# Point defects in crystals that contain hydrogen and their maximum atomic spin moment and gap between filled and empty levels

The table below lists maximum atomic spin moment and gap between filled and empty levels for 7 point defects in crystals that contain hydrogen, all calculated at the HSE06 level with VASP 6.6.1. Relaxation of the structures had been done with r2SCAN before this step.

| crystal | crystal structure | defect | max. spin moment of an atom (μB) | gap between filled and empty levels (eV) |
|---|---|---|---|---|
| BaH2 | Pnma | La-doped, cell of 24 atoms | 0.098 | 0.00 |
| NaHF2 | I4/mcm | Na vacancy, cell of 31 atoms | 0.101 | 0.00 |
| NaHO | – | 25% P, sheet | 0.413 | 0.00 |
| YHSe | P-6m2 | N-doped, cell of 24 atoms | 0.570 | 0.41 |
| LaYH6O6 | P-6 | H vacancy (site 2 of 2), cell of 27 atoms | 0.720 | 2.55 |
| MnNiHO3 | Cmc2_1 | Li interstitial, cell of 25 atoms | 4.437 | 0.30 |
| MnH4Cl2O2 | C2/m | Br-doped, cell of 36 atoms | 4.594 | 4.96 |

As a rule, a larger maximum atomic spin moment goes along with a larger gap between filled and empty levels in this table. For the Li interstitial in MnNiHO3 and N-doped YHSe, things go the other way: the Li interstitial in MnNiHO3 leads in maximum atomic spin moment with 4.437 μB against 0.570 μB, but its gap between filled and empty levels is smaller, at 0.30 eV compared with 0.41 eV. Taking the 4 crystals that contain oxygen separately, their mean gap between filled and empty levels is 1.95 eV, and that of the others 0.14 eV.